## Table of ionisation energy, electron affinity and band gap for films with (010) faces that contain oxygen

Using GPAW with PBE, I obtained ionisation energy, electron affinity and band gap for 16 films with (010) faces that contain oxygen. These are listed in the table. The crystal structures were relaxed beforehand with PBEsol.

```
crystal         crystal structure                     film  ionisation energy (eV)  electron affinity (eV)  band gap (eV)
Y2HfSiO7(010)                  Cm                    4.6 Å                   4.739                     1.6          3.160
Si2CSO(010)                    Cc                    6.2 Å                   6.177                     2.5          3.674
Sc2TiSiO7(010)                 Cm                   13.0 Å                   6.236                     2.5          3.719
Si2N2O(010)                Cmc2_1                   11.0 Å                   6.354                     3.1          3.262
Ta2O5(010)                   Cmmm                    6.5 Å                   5.579                     3.8          1.739
Al2SiGeO7(010)                 Cm                   11.8 Å                   6.994                     4.2          2.828
ZrTiO4(010)                    Pc                   14.9 Å                   7.195                     4.3          2.921
TiO2(010)                    Pnma                    7.5 Å                   7.710                     4.3          3.380
Hf2In2O7(010)                C2/m                   13.5 Å                   7.002                     4.3          2.660
CdGeSnO4(010)                   –  10 Å, Ge at the surface                   5.926                     4.4          1.491
ZrSi3O8(010)                 Cmmm                    9.5 Å                   6.586                     4.5          2.057
Zn3CdO4(010)                   Cm                    8.3 Å                   5.916                     4.9          1.031
MgCdSnO4(010)                   –  10 Å, Mg at the surface                   6.663                     5.3          1.374
V2O5(010)                       –   12 Å, O at the surface                   6.545                     5.4          1.121
V2SO4(010)                      –   12 Å, S at the surface                   6.603                     5.6          1.022
ZrGeO4(010)                  Cmmm                   16.7 Å                   7.114                     6.1          1.000
```

As a rule, the band gap is smaller where the electron affinity is larger, though not in every case. ZrTiO4(010) and Ta2O5(010) are an exception. ZrTiO4(010) has the larger electron affinity (4.3 eV against 3.8 eV). Yet its band gap is larger, at 2.921 eV against 1.739 eV. Likewise, TiO2(010) does not follow the tendency when compared with Y2HfSiO7(010). With 4.3 eV it has the larger electron affinity (against 1.6 eV for Y2HfSiO7(010)), while its band gap is larger than that of Y2HfSiO7(010), at 3.380 eV versus 3.160 eV. For the 6 crystals that contain silicon, the band gap averages 3.117 eV. For all other crystals in the table it averages 1.774 eV. Of all the crystals, Sc2TiSiO7(010) has the largest band gap, at 3.719 eV, and ZrGeO4(010) has the smallest, at 1.000 eV.